## Table of surface energy and work function for films with (110) faces

For 10 films with (110) faces, we calculated the surface energy and work function with PBEsol in Quantum ESPRESSO, and the results are collected below.

```
crystal,crystal structure,film,surface energy (J/m²),work function (eV)
CaHg(110),CsCl type,13.1 Å,0.66,3.274
Nb5CN4(110),I4/m,19.7 Å,1.81,3.304
ZrAg(110),P4/nmm,4.9 Å,1.60,4.110
CuSn4(110),Ccce,11.1 Å,0.57,4.210
Ti2CuAu(110),P4mm,4.5 Å,1.84,4.368
WMoSi3Ge(110),P4mm,4.6 Å,2.23,4.557
Fe2Ni(110),I4/mmm,3.5 Å,2.71,4.619
AlNiCuRh(110),Pmm2,6.4 Å,1.65,4.931
WMoSi2Ge2(110),C2/m,12.0 Å,2.06,4.979
SiN2(110),Pa-3,4.7 Å,4.67,5.144
```

On the whole, crystals with a higher surface energy also have a larger work function, though the trend is not strict. Comparing Nb5CN4(110) and CuSn4(110) shows an exception. The surface energy is higher for Nb5CN4(110) (1.81 J/m²) than for CuSn4(110) (0.57 J/m²). The work function, however, is smaller for Nb5CN4(110) (3.304 eV) than for CuSn4(110) (4.210 eV). The mean work function is 4.893 eV for the 3 crystals that contain silicon and 4.117 eV for all the others.